### Crystals that contain arsenic: band gap, effective hole mass and effective electron mass

We calculated band gap, effective hole mass and effective electron mass for 6 crystals that contain arsenic. The method was LDA. The program was Quantum ESPRESSO. The results are listed below. Geometries were taken from a PBE relaxation done beforehand. LDA tends to give band gaps below the measured values.

```
crystal,structure,band gap (eV),hole mass (mₑ),electron mass (mₑ)
Al4As3P,P3m1,1.51,0.28,0.328
Al4AsP3,Amm2,1.23,0.29,0.305
Al3AsP2,Pmm2,1.18,0.41,0.302
PbSbAsO6,P312,1.88,0.67,0.357
AlIn2AsP2,P3m1,0.58,0.11,0.048
AlCuAsBr,I2_12_12_1,0.93,0.71,0.158
```

Ranking the crystals by band gap gives the same list as ranking them by effective electron mass. The band gap ranges from 0.58 eV for AlIn2AsP2 to 1.88 eV for PbSbAsO6.